Computed outward shift of the neighbours and maximum shift of a host atom of point defects in crystals that contain silicon

This entry collects outward shift of the neighbours and maximum shift of a host atom of 11 point defects in crystals that contain silicon, each obtained with CHGNet 0.3.0 in the chgnet package.

```
crystal,crystal structure,defect,mean outward shift of neighbours (Å),max. shift of a host atom (Å)
Mn3Ni2Si,Fd-3m,"Ni vacancy, cell of 23 atoms",-0.02,0.06
SiGe,zinc blende,"Si-on-Ge antisite, cell of 54 atoms",-0.06,0.06
Si5Sn,Fmm2,"Sn vacancy (site 1 of 2), cell of 35 atoms",-0.33,0.69
Si4GeSnN8,Pm,"N-on-Si antisite (site 4 of 4), cell of 28 atoms",-0.13,0.78
Si,R-3,"Si vacancy (site 1 of 2), cell of 31 atoms",-0.36,1.12
Pt2Si3Sn2C3,P3m1,"C vacancy (next to 3 Si), cell of 39 atoms",0.19,0.39
Si2SnC3,I-4m2,"C-on-Sn antisite, cell of 30 atoms",-0.56,0.56
ZrSiC2,R3m,"Si-on-Zr antisite, cell of 28 atoms",-0.22,0.34
Si2GeSnO8,Cmmm,"O vacancy (next to 1 O, 2 Si and 1 Sn), cell of 23 atoms",-0.23,0.84
Si5GeN8,Pm,"N vacancy (site 2 of 8), cell of 27 atoms",-0.03,0.23
MnSi,P2_13,"Mn-on-Si antisite, cell of 32 atoms",0.00,0.06
```

The outward shift of the neighbours tends to run against the maximum shift of a host atom: a larger maximum shift of a host atom usually comes with a smaller outward shift of the neighbours. The C vacancy in Pt2Si3Sn2C3 and the Si-on-Ge antisite in SiGe go against this tendency: the C vacancy in Pt2Si3Sn2C3 has the larger maximum shift of a host atom (0.39 Å against 0.06 Å), yet its outward shift of the neighbours is larger (0.19 Å against -0.06 Å). The mean maximum shift of a host atom is 0.65 Å for the 5 crystals that contain tin and 0.31 Å for all others.